### Crystals that contain carbon compared by band gaps

Below are the band gaps of 13 crystals that contain carbon. The values are results of G0W0@PBE calculations carried out with VASP 6.6.1. Structural relaxation had been carried out beforehand with PBEsol. Unlike the other columns, the mean atomic mass is not calculated but taken from the formula.

```
crystal,mean atomic mass (u),band gap (eV)
Be2C (antifluorite),10.01,2.0
LiAlC (P6_3/mmc),15.31,2.5
SiC3 (P-4m2),16.03,2.1
SiC2 (P-3m1),17.37,0.9
Mg2C (antifluorite),20.21,1.3
TiSiC2 (P3m1),24.99,1.8
Si3GeC4 (P-43m),25.62,2.4
Ti2CO2 (I-4m2),27.95,1.8
Si3SnC4 (P3m1),31.38,1.8
Si5PbC6 (P31m),34.97,2.7
SiGe3C4 (P-43m),36.75,2.4
CuBiC2O6 (R-3),39.25,2.0
Rb2PtC2 (P-3m1),78.01,1.5
```

The values show no clear connection between band gap and mean atomic mass. Si5PbC6 has the largest band gap (2.7 eV) and SiC2 the smallest (0.9 eV).